Computed mean nearest-neighbour distance, formation energy, band gap and density: crystals of space group R3c that contain selenium

The table lists mean nearest-neighbour distance, formation energy, band gap and density for 13 crystals of space group R3c that contain selenium, calculated with PBE in VASP.

| crystal | mean nearest-neighbour distance (Å) | formation energy (eV/atom) | band gap (eV) | density (g/cm³) |
|---|---|---|---|---|
| Ag3BiSe3 | 2.62 | −0.1615 | 0.6 | 7.11 |
| AlBiSe3 | 2.63 | −0.5110 | 1.0 | 6.08 |
| GaInSe3 | 2.58 | −0.4187 | 0.0 | 5.70 |
| MnGeSe3 | 2.53 | −0.2483 | 0.0 | 5.57 |
| AgSe3N | 2.05 | 0.4295 | 0.0 | 5.45 |
| AlInSe3 | 2.59 | −0.6009 | 0.0 | 5.32 |
| ZnSiSe3 | 2.45 | −0.2437 | 0.0 | 5.23 |
| AlGaSe3 | 2.55 | −0.5828 | 0.0 | 5.12 |
| LiNbSe3 | 2.50 | −0.7552 | 0.4 | 4.98 |
| YAlSe3 | 2.61 | −1.2570 | 1.5 | 4.74 |
| LaGaSe3 | 2.48 | −1.1615 | 1.8 | 4.55 |
| LaAlSe3 | 2.46 | −1.2741 | 2.2 | 4.15 |
| K3SbSe4 | 2.82 | −0.8639 | 1.4 | 3.37 |

A smaller band gap is mostly found in crystals whose formation energy is higher. Compare Ag3BiSe3 and AlInSe3: the formation energy is higher for Ag3BiSe3 (−0.1615 eV/atom, against −0.6009 eV/atom), but the band gap is larger (0.6 eV, against 0.0 eV).